## Properties of films with (001) faces: band gap and electron affinity

The table lists the band gap and electron affinity of 14 films with (001) faces, as calculated with PBE in Quantum ESPRESSO 7.5.

| crystal | crystal structure | film | band gap (eV) | electron affinity (eV) |
|---|---|---|---|---|
| Zr3VO8(001) | Immm | 6.8 Å | 0.3 | 4.289 |
| GeTe(001) | Pnma | 6.4 Å | 0.6 | 4.155 |
| Si(001) | diamond | 6.8 Å, H-capped | 1.7 | 3.616 |
| PbS(001) | rock salt | 6.0 Å | 1.7 | 2.845 |
| ScAlO3(001) | Pnma | 5.0 Å | 3.2 | 2.799 |
| ZnSn2O5(001) | Cmcm | 10.4 Å | 0.7 | 5.853 |
| SiGeO4(001) | P2_1 | 7.1 Å | 2.7 | 5.341 |
| Rb5H4Cl(001) | I4/mmm | 12.4 Å | 2.8 | 0.843 |
| Ge5Se2O8(001) | – | 9 Å, Se at the surface | 1.2 | 5.138 |
| Ga2O3(001) | C2/m | 17.1 Å | 1.0 | 5.800 |
| LiAlO2(001) | P4_12_12 | 6.3 Å | 3.8 | 2.488 |
| Ge(001) | diamond | 5.8 Å, H-capped | 1.7 | 3.423 |
| PbTe(001) | rock salt | 13.1 Å | 1.1 | 3.533 |
| HfO2(001) | I4_1/amd | 5.3 Å | 3.8 | 2.048 |

At the top of the range in electron affinity stands ZnSn2O5(001) with 5.853 eV. At the bottom stands Rb5H4Cl(001) with 0.843 eV. Where the electron affinity is larger, the band gap is usually smaller. An exception is seen for SiGeO4(001) and PbTe(001): SiGeO4(001) has the larger electron affinity of the two (5.341 eV against 3.533 eV), yet its band gap is larger (2.7 eV against 1.1 eV). A similar electron affinity, 2.845 eV for PbS(001) and 2.799 eV for ScAlO3(001), is accompanied by a clearly different band gap: 1.7 eV and 3.2 eV respectively.